With PBE in VASP 6.6.1, the work function, density of states near the Fermi level and mean nearest-neighbour distance were calculated for 8 films with (111) faces. The results are listed in the table.

```
crystal         crystal structure                     film  work function (eV)  DOS within 0.2 eV of the Fermi level (states/eV per atom)  mean nearest-neighbour distance (Å)
HfIr3(111)             Cu3Au type                    6.9 Å                 4.9                                                       1.14                                 2.74
Ni3Pt(111)                      –   8 Å, Pt at the surface                 5.2                                                       1.70                                 2.54
Cu3Pd2(111)                     –  10 Å, Pd at the surface                 5.2                                                       0.40                                 2.56
Ni3Si(111)             Cu3Au type                    4.0 Å                 5.0                                                       1.17                                 2.42
Li3In2Ag3(111)                  –  10 Å, Li at the surface                 3.6                                                       0.58                                 2.86
Al(111)                       fcc                    9.3 Å                 4.0                                                       0.49                                 2.85
Pt2Rh3(111)                     –  11 Å, Pt at the surface                 5.5                                                       1.32                                 2.67
Zr3Al(111)             Cu3Au type                    7.6 Å                 4.0                                                       1.81                                 3.02
```

The mean nearest-neighbour distance ranges from 2.42 Å for Ni3Si(111) to 3.02 Å for Zr3Al(111). In most cases, a larger work function goes with a smaller mean nearest-neighbour distance. Exceptions may occur. Pt2Rh3(111) is an exception. Its work function is larger than that of Ni3Si(111) (5.5 eV against 5.0 eV). Yet its mean nearest-neighbour distance, 2.67 Å, is larger than that of Ni3Si(111), 2.42 Å.